# Table: effective hole mass, minimum direct gap and formation energy of crystals that contain bromine

You'll find 10 crystals that contain bromine listed below together with their effective hole mass, minimum direct gap and formation energy, each calculated with r2SCAN using GPAW 26.7.0.

```
crystal	structure	hole mass (mₑ)	minimum direct gap (eV)	formation energy (eV/atom)
Cu2BrCl	P3m1	0.89	0.894	-0.479
Ag3SBr	R32	1.25	1.397	-0.272
TiZnBr6	R-3	0.70	1.540	-1.261
CsGeBr2Cl	Cm	0.18	1.566	-1.422
Cs2CdPbBr6	P4/mmm	0.23	2.393	-1.589
Pb4IBr7	Cm	1.02	3.008	-1.138
Na3ScBr4F2	I4/mmm	2.65	4.110	-2.361
NaBBr4	Cmcm	2.33	4.876	-1.077
RbBr	rock salt	1.53	4.891	-2.094
K5Br2Cl3	C2/m	1.89	5.277	-2.174
```

There is a general tendency for the minimum direct gap to be smaller where the formation energy is higher. NaBBr4 has a higher formation energy than CsGeBr2Cl (-1.077 eV/atom against -1.422 eV/atom), but its minimum direct gap, 4.876 eV, is larger than that of CsGeBr2Cl, 1.566 eV. Comparing RbBr with Na3ScBr4F2 turns up another exception. The formation energy of RbBr is higher at -2.094 eV/atom, against -2.361 eV/atom for Na3ScBr4F2, whereas its minimum direct gap is larger, at 4.891 eV against 4.110 eV. Of all the crystals here, Ag3SBr has the highest formation energy (-0.272 eV/atom) and Na3ScBr4F2 the lowest (-2.361 eV/atom).